### Point defects in crystals that contain carbon: distance to the site's neighbours, change in volume per atom and density of states near the Fermi level

We calculated the distance to the site's neighbours, change in volume per atom and density of states near the Fermi level of 6 point defects in crystals that contain carbon with MS2. The runs were done in VASP. The table shows the results.

```json
[
  {"crystal": "ZrNb5CN5", "crystal structure": "P3m1", "defect": "20% O", "mean distance to neighbours (Å)": 2.3220, "change in volume (%)": 0.550, "DOS within 0.4 eV of the Fermi level (states/eV per atom)": 0.3},
  {"crystal": "Ti2AlC", "crystal structure": "P6_3/mmc", "defect": "25% Sn", "mean distance to neighbours (Å)": 3.0035, "change in volume (%)": 1.721, "DOS within 0.4 eV of the Fermi level (states/eV per atom)": 0.4},
  {"crystal": "TaC", "crystal structure": "rock salt", "defect": "Mn-doped, cell of 32 atoms", "mean distance to neighbours (Å)": 2.1659, "change in volume (%)": -0.869, "DOS within 0.4 eV of the Fermi level (states/eV per atom)": 0.3},
  {"crystal": "TaNbCN", "crystal structure": "Pm", "defect": "25% O", "mean distance to neighbours (Å)": 2.2729, "change in volume (%)": -0.596, "DOS within 0.4 eV of the Fermi level (states/eV per atom)": 0.4},
  {"crystal": "Hf5CN4", "crystal structure": "Immm", "defect": "25% Cl", "mean distance to neighbours (Å)": 3.0039, "change in volume (%)": 31.264, "DOS within 0.4 eV of the Fermi level (states/eV per atom)": 0.4},
  {"crystal": "TaSiC2", "crystal structure": "P6_3mc", "defect": "12.5% N", "mean distance to neighbours (Å)": 1.9593, "change in volume (%)": -1.181, "DOS within 0.4 eV of the Fermi level (states/eV per atom)": 0.3}
]
```

The largest value of the distance to the site's neighbours is 3.0039 Å, for Hf5CN4 with 25% Cl. The smallest is 1.9593 Å, for TaSiC2 with 12.5% N. Sorted by the distance to the site's neighbours, the crystals stand in the same order as sorted by the change in volume per atom. There is no exception.